**Results for point defects in crystals that contain sulfur, maximum atomic spin moment, substitution energy and distance to the site's neighbours**

Here are maximum atomic spin moment, substitution energy and distance to the site's neighbours for 6 point defects in crystals that contain sulfur. Every value was calculated with PBEsol, using the unnamed code.

| crystal | crystal structure | defect | max. spin moment of an atom (μB) | substitution energy (eV) | mean distance to neighbours (Å) |
|---|---|---|---|---|---|
| GeSnSeS3 | P1 | Cl-doped, cell of 36 atoms | 0.143 | 0.110 | 2.6014 |
| CdS | zinc blende | Pd-doped, cell of 32 atoms | 0.792 | 2.385 | 2.3840 |
| Bi2S3 | – | Sb-doped, sheet, cell of 30 atoms | 0.289 | 1.901 | 3.0546 |
| SnS2 | I4_1/amd | Fe-doped, cell of 24 atoms | 1.686 | 0.700 | 2.2965 |
| ZnS | zinc blende | Pd-doped, cell of 32 atoms | 0.759 | 2.699 | 2.3682 |
| In6TeSe3S2 | – | P-doped, sheet, cell of 36 atoms | 0.242 | 1.933 | 2.5159 |

In general, a larger distance to the site's neighbours goes with a smaller maximum atomic spin moment in this table. An exception shows up with Pd-doped CdS, whose distance to the site's neighbours of 2.3840 Å is larger than that of Pd-doped ZnS (2.3682 Å). Its maximum atomic spin moment, 0.792 μB, is nonetheless larger than the 0.759 μB of Pd-doped ZnS. Sb-doped Bi2S3 has the largest distance to the site's neighbours here (3.0546 Å), and Fe-doped SnS2 the smallest (2.2965 Å).

All defects here are neutral, with energies given for atoms exchanged with the pure elements.